The table lists elastic constant C11, elastic constant C12 and mean nearest-neighbour distance for 7 crystals of space group P3m1, calculated with PBEsol in the unnamed code.

```
crystal     C11 (GPa)  C12 (GPa)  mean nearest-neighbour distance (Å)
In6PN5            176         92                                2.189
TiNb4CN4          557        204                                2.192
Ti2Si3C5          366        110                                1.919
Y3Sc2InSb6        104         36                                2.973
BeCd5Se3S3         81         45                                2.456
ZnCuS2            121         68                                2.259
In3NiPd           168         87                                2.678
```

Crystals with a higher elastic constant C12 tend to have a smaller mean nearest-neighbour distance. Compared with In6PN5, TiNb4CN4 has a higher elastic constant C12 (204 GPa against 92 GPa) but a larger mean nearest-neighbour distance (2.192 Å against 2.189 Å), contrary to the tendency.